For 12 crystals that contain germanium, the table gives the mean nearest-neighbour distance and density as obtained from PBE0 calculations carried out with the unnamed code. The mean atomic mass in the table is not a result of the calculations but follows directly from the chemical formula.

\begin{tabular}{lrrrr}
\hline
crystal & structure & mean nearest-neighbour distance (Å) & density (g/cm³) & mean atomic mass (u) \\
\hline
CaGeO3 & R-3 & 1.96 & 4.62 & 32 \\
Cu2HgGeS4 & I-42m & 2.30 & 5.45 & 66 \\
ZnGeP2 & I-42d & 2.34 & 4.14 & 50 \\
Zn2GePbP4 & I-4 & 2.38 & 5.06 & 67 \\
CdGeP2 & I-42d & 2.39 & 4.57 & 62 \\
TiNiGe & half-Heusler & 2.43 & 6.77 & 60 \\
ZrTi3Ni4Ge4 & P-43m & 2.44 & 6.94 & 63 \\
ZnGeAs2 & I-42d & 2.45 & 5.26 & 72 \\
ZrTiNi2Ge2 & P-4m2 & 2.47 & 7.10 & 67 \\
Zr3TiNi4Ge4 & P-43m & 2.48 & 7.26 & 71 \\
ZrNiGe & half-Heusler & 2.53 & 7.42 & 74 \\
ZnGeSb2 & I-42d & 2.65 & 5.55 & 95 \\
\hline
\end{tabular}

If the crystals are compared in pairs, the one with the higher mean atomic mass mostly has the larger mean nearest-neighbour distance too. Cu2HgGeS4 and TiNiGe go against this trend. Cu2HgGeS4 has the higher mean atomic mass of the two (66 u against 60 u), yet its mean nearest-neighbour distance, 2.30 Å, is smaller than that of TiNiGe, 2.43 Å. A further exception is found for Zn2GePbP4 and ZrTi3Ni4Ge4. The mean atomic mass of Zn2GePbP4 is higher (67 u against 63 u), yet its mean nearest-neighbour distance is smaller (2.38 Å against 2.44 Å). The mean nearest-neighbour distance ranges from 1.96 Å for CaGeO3 to 2.65 Å for ZnGeSb2.